Take 17 crystals that contain zirconium. Their density and volume per atom were worked out with PET-MAD-S 1.6 in UPET 0.3.1, and that is what the table shows. The mean atomic mass is just the formula worked out, not something the calculations produce.

```
crystal	density (g/cm³)	volume per atom (Å³)	mean atomic mass (u)
ZrHf3Si4 (Pm)	8.96	17.124	92.4
ZrGePb2O6 (Amm2)	8.19	13.679	67.4
ZrNb5CN5 (P3m1)	7.99	11.047	53.2
Zr2Mo2C3N (R-3m)	7.61	11.569	53.0
Zr3In (I4/mmm)	7.20	22.410	97.1
ZrHf2SnSe8 (P1)	7.09	23.403	99.9
ZrGe (rock salt)	6.67	20.396	81.9
ZrZnP (P-62m)	6.53	15.901	62.5
Zr4SiN3 (P2/m)	6.48	13.938	54.4
ZrC (WC type)	6.27	13.666	51.6
ZrHfGe2O8 (P2)	6.18	12.157	45.2
Ba3ZrTi2O9 (Cmm2)	6.03	13.639	49.5
Zr2Si (I4/mcm)	5.95	19.582	70.2
Sr2ZrSnO6 (I4/m)	5.87	13.601	48.1
Sr3Zr3In2N2 (P-4m2)	5.81	22.702	79.4
ZrTiSi2Ge2 (F222)	5.79	16.270	56.8
ZrHfSi2O8 (I-4m2)	5.78	10.868	37.8
```

ZrHf2SnSe8 comes out with the largest volume per atom in the table, 23.403 Å³, while ZrHfSi2O8 has the smallest, 10.868 Å³. There is a tendency here: where the mean atomic mass is higher, the volume per atom is usually larger too. The tendency does not hold for every pair. ZrNb5CN5 has the higher mean atomic mass (53.2 u against 49.5 u for Ba3ZrTi2O9), yet its volume per atom of 11.047 Å³ is smaller than that of Ba3ZrTi2O9, at 13.639 Å³. We see the same kind of exception again with ZrHf3Si4 and Sr3Zr3In2N2. Here ZrHf3Si4 has the higher mean atomic mass, 92.4 u against 79.4 u for Sr3Zr3In2N2, so you might expect its volume per atom to follow, but the volume per atom of ZrHf3Si4 is smaller, at 17.124 Å³ compared with 22.702 Å³.